Crystals that contain antimony: formation energy, density and volume per atom

This table covers 11 crystals that contain antimony. It gives their formation energy, density and volume per atom, calculated with PBEsol. The program was the unnamed code. Unlike the other columns, the mean atomic mass follows from the formula.

```
crystal                    formation energy (eV/atom)  mean atomic mass (u)  density (g/cm³)  volume per atom (Å³)
Mn3PtRu2Sb3 (P3m1)                            -0.0262                 103.0            9.363                 18.27
MnNi2Sb (Heusler)                             -0.1031                  73.5            9.199                 13.27
Ti3W3Sb2 (R32)                                -0.1812                 117.3           11.887                 16.39
GeBiSbSe4 (I-4m2)                             -0.1944                 102.8            6.493                 26.28
LuAgSb4O12 (P-1)                              -1.5185                  53.4            6.463                 13.73
Ca3Au3Sb2P (P-6)                              -0.8070                 109.5            8.296                 21.92
Sn6SbAs3 (R-3m)                                0.1714                 105.9            5.651                 31.11
Ge2BiSbTe5 (P1)                               -0.0824                 123.8            6.697                 30.69
Cu2Ag10Sn3Sb (Pm)                             -0.0019                 105.2            9.933                 17.59
ScCd2SbO6 (Fm-3m)                             -1.6296                  48.8            6.475                 12.50
PbSbO3 (cubic perovskite)                     -1.1665                  75.4            8.642                 14.49
```

The mean atomic mass and the volume per atom tend to rise together. A higher mean atomic mass usually comes with a larger volume per atom. An exception: Ti3W3Sb2 has a higher mean atomic mass than GeBiSbSe4 (117.3 u against 102.8 u). Its volume per atom is smaller all the same (16.39 Å³ against 26.28 Å³). The largest volume per atom belongs to Sn6SbAs3, at 31.11 Å³. The smallest volume per atom belongs to ScCd2SbO6, at 12.50 Å³.